Calculated substitution energy and gap between filled and empty levels for indium-doped crystals that contain aluminium

Calculations with PBEsol in Quantum ESPRESSO were carried out for 8 indium-doped crystals that contain aluminium. The table lists the resulting substitution energy and gap between filled and empty levels.

```
crystal     crystal structure                      defect  substitution energy (eV)  gap between filled and empty levels (eV)
Ti3Al                P6_3/mmc  In-doped, cell of 24 atoms                       0.5                                       0.0
AlGaO3                    R3c  In-doped, cell of 40 atoms                       1.2                                       3.6
ScAlGa2O6                  R3  In-doped, cell of 40 atoms                       1.3                                       3.9
Zn2Al3GaO8               R-3m  In-doped, cell of 28 atoms                       2.2                                       0.0
GaAlN2                     Cm  In-doped, cell of 36 atoms                       3.3                                       2.5
AlN                  P6_3/mmc  In-doped, cell of 32 atoms                       4.3                                       2.9
AlCoO3                    R-3  In-doped, cell of 40 atoms                       4.6                                       1.2
Y2AlGaO6                   R3  In-doped, cell of 40 atoms                       4.7                                       3.7
```

The gap between filled and empty levels did not follow the substitution energy in any evident way.

Defect energies were computed for neutral defects, with atoms exchanged against the pure elements.